# Crystals of space group R3m, calculated effective hole mass and bulk modulus

Calculated effective hole mass and bulk modulus of 8 crystals of space group R3m (r2SCAN, the unnamed code).

```
crystal,hole mass (mₑ),bulk modulus (GPa)
K4CdAsP,2.164,16.9
Cd3HgTe3S,0.177,40.6
Sn4TeSeS6,0.933,41.9
Zn2TeSe,0.244,56.0
ZnAlSbSe,0.224,56.2
Cu3AgSO,0.685,60.8
ZnS,0.439,78.4
TiSiC2,1.371,191.0
```

TiSiC2 has the highest bulk modulus (191.0 GPa), K4CdAsP the lowest bulk modulus (16.9 GPa). Effective hole mass and bulk modulus show no clear relation in this table.